### Calculated volume per atom and density of crystals that contain gallium

The table lists the volume per atom and density of 7 crystals that contain gallium, calculated with PET-OMat-S in UPET 0.3.1. The mean atomic mass in the table is not a result of the calculations. It follows directly from the chemical formula.

| crystal | volume per atom (Å³) | density (g/cm³) | mean atomic mass (u) |
|---|---|---|---|
| GaAuTeS (Aem2) | 26.5 | 6.671 | 106.59 |
| Ga4SbAs2P (P1) | 24.5 | 4.925 | 72.68 |
| Al2Ga3As3P2 (Imm2) | 22.5 | 4.059 | 54.98 |
| V2Ga3As3 (R32) | 16.9 | 6.568 | 66.98 |
| Ga4AsN3 (Pmm2) | 14.1 | 5.831 | 49.48 |
| Y2Sc2GaN5 (R3m) | 12.4 | 5.443 | 40.75 |
| Ca4Mn2Ga2O11 (P4/mmm) | 11.7 | 4.364 | 30.82 |

On the whole, the volume per atom and the mean atomic mass rise together, with a larger volume per atom mostly matching a higher mean atomic mass. A departure from this pattern appears for Al2Ga3As3P2 and V2Ga3As3. The volume per atom is larger for Al2Ga3As3P2 (22.5 Å³) than for V2Ga3As3 (16.9 Å³), yet the mean atomic mass is lower for Al2Ga3As3P2 (54.98 u) than for V2Ga3As3 (66.98 u). The largest volume per atom in the table belongs to GaAuTeS, at 26.5 Å³, and the smallest volume per atom to Ca4Mn2Ga2O11, at 11.7 Å³.